Table of effective hole mass and band gap for crystals that contain oxygen

Listed here are 9 crystals that contain oxygen with their effective hole mass and band gap, calculated at the LDA level using GPAW. The crystal structures were relaxed beforehand with a different method, PBE.

```json
[
  {"crystal": "Zr3HfO8", "structure": "Immm", "hole mass (mₑ)": 1.992, "band gap (eV)": 3.5},
  {"crystal": "HfMoO5", "structure": "Pm", "hole mass (mₑ)": 1.990, "band gap (eV)": 0.5},
  {"crystal": "Hf2SiGeO8", "structure": "Cmmm", "hole mass (mₑ)": 1.717, "band gap (eV)": 1.4},
  {"crystal": "ScInO3", "structure": "R3c", "hole mass (mₑ)": 1.678, "band gap (eV)": 2.6},
  {"crystal": "Si3SnO8", "structure": "Immm", "hole mass (mₑ)": 1.376, "band gap (eV)": 3.0},
  {"crystal": "TiSiN2O", "structure": "Cm", "hole mass (mₑ)": 1.341, "band gap (eV)": 2.0},
  {"crystal": "SiGeO4", "structure": "P-42_1m", "hole mass (mₑ)": 1.310, "band gap (eV)": 2.5},
  {"crystal": "TaNbH2O6", "structure": "R3", "hole mass (mₑ)": 1.029, "band gap (eV)": 2.4},
  {"crystal": "RbAu3O2", "structure": "P-3m1", "hole mass (mₑ)": 0.624, "band gap (eV)": 1.7}
]
```

The effective hole mass ranges from 0.624 mₑ for RbAu3O2 to 1.992 mₑ for Zr3HfO8. Sorting the crystals by effective hole mass does not bring their band gaps into any recognizable pattern.

With an effective hole mass of 1.992 mₑ, Zr3HfO8 is close to HfMoO5 at 1.990 mₑ. Their band gaps, 3.5 eV and 0.5 eV, are clearly different. Of the crystals in the table, 3 contain hafnium. Their mean effective hole mass is 1.900 mₑ, compared with 1.226 mₑ for the remaining ones.

Measured band gaps are usually larger than those calculated with LDA. Whether each of these crystals can actually be made is not shown by such calculations. Some are known only on paper.